The elastic constant C13, minimum direct gap, Debye temperature and bulk modulus of crystals that contain sulfur

Set out below are the elastic constant C13, minimum direct gap, Debye temperature and bulk modulus of 6 crystals that contain sulfur. Every value was calculated with VASP, using r2SCAN.

```
crystal,structure,C13 (GPa),minimum direct gap (eV),elastic Debye temperature (K),bulk modulus (GPa)
Cd5HgSeS5,P31m,44.2,1.18,196.0,59.6
InCdPS,R3m,40.7,1.15,265.7,64.8
Mg2InCuS4,I-42m,56.9,1.56,313.7,66.1
ZrSF2,P4/mmm,14.0,1.61,447.6,96.7
PdS,P4_2/m,93.3,0.27,300.9,125.6
Hf2SN2,P-3m1,103.0,2.32,416.3,182.2
```

No crystal in the table exceeds Hf2SN2 in minimum direct gap (2.32 eV), and none falls below PdS (0.27 eV). On the whole, crystals with a larger minimum direct gap also have a higher Debye temperature, though the tendency is not without exceptions. Compare Cd5HgSeS5 with PdS: the minimum direct gap is larger for Cd5HgSeS5 (1.18 eV, against 0.27 eV), whereas the Debye temperature is lower (196.0 K, against 300.9 K).